With SevenNet, the density, formation energy, lattice parameter b and lattice parameter a were computed at the SevenNet-l3i5 level for 6 crystals of space group Fmmm that contain silicon, which are collected in the following table.

```
crystal     density (g/cm³)  formation energy (eV/atom)   b (Å)  a (Å)
Ti2VSi6                4.25                     -0.4193   8.281  4.444
VW2Si6                 8.09                     -0.3833   7.880  4.511
VMo2Si6                5.67                     -0.4775   7.882  4.516
HfTaSi                12.34                     -0.6287   8.873  5.116
Si6GeSnO16             4.85                     -2.2643  12.228  5.588
Ta2VSi6                7.59                     -0.3936   8.064  4.576
```

Crystals with a larger lattice parameter a tend to have a lower formation energy. Against this tendency, the formation energy of VW2Si6 (-0.3833 eV/atom) is higher than that of Ti2VSi6 (-0.4193 eV/atom), even though the lattice parameter a of VW2Si6 (4.511 Å) is larger than that of Ti2VSi6 (4.444 Å). Of all entries, Si6GeSnO16 has the largest lattice parameter a, at 5.588 Å, and Ti2VSi6 the smallest, at 4.444 Å.